Elastic constant C44, Young's modulus and Poisson's ratio calculated for elemental crystals

We calculated the elastic constant C44, Young's modulus and Poisson's ratio of 13 elemental crystals with PET-MAD-S 1.6 in UPET 0.3.1. The table gives the values.

```
crystal  structure  C44 (GPa)  Young's modulus (GPa)  Poisson's ratio
Cs             bcc          1                    2.9             0.23
Pb             hcp          3                   15.9             0.44
S           P3_121          4                   12.7             0.30
Li             bcc         10                   11.9             0.33
Sr             bcc         12                   12.1             0.37
Ca             fcc         19                   26.9             0.25
Ca             bcc         19                   21.9             0.31
Zr             hcp         23                   84.7             0.33
Pd        P6_3/mmc         34                  111.2             0.39
Mg             bcc         43                   43.5             0.31
Ge         diamond         44                   89.8             0.25
Hf             fcc         62                   74.1             0.34
Fe             fcc        207                  374.5             0.25
```

Pb gave the highest Poisson's ratio of all the crystals listed (0.44), and Cs gave the lowest Poisson's ratio (0.23). The values did not reveal any clear link between the elastic constant C44 and the Poisson's ratio.